Crystals that contain gallium compared by band gaps

This table holds band gaps for 8 crystals that contain gallium. The values come from WC calculations in SIESTA. Structure relaxation was done separately, with PBE. Mean atomic mass comes from the formula, not from the calculations.

| crystal | structure | band gap (eV) | mean atomic mass (u) |
|---|---|---|---|
| La2Ga5In5Co | I-4m2 | 0.0 | 97 |
| Al2Ga2InAs5 | Cm | 0.5 | 68 |
| Mn2GaAg4Sn | R-3m | 0.0 | 91 |
| GaIn3O6 | R32 | 0.9 | 51 |
| Ga2O3 | C2/m | 1.8 | 37 |
| Ga4InAs5 | Imm2 | 0.0 | 77 |
| AlGaO3 | R-3 | 3.6 | 29 |
| Sc3GaO6 | R3 | 4.2 | 30 |

Band gap and mean atomic mass mostly move in opposite directions here. One exception: Sc3GaO6 has a larger band gap than AlGaO3 (4.2 eV against 3.6 eV), while its mean atomic mass is higher (30 u against 29 u). The band gap averages 2.6 eV over the 4 crystals that contain oxygen and 0.1 eV over all others. Band gaps calculated with WC are usually smaller than measured ones.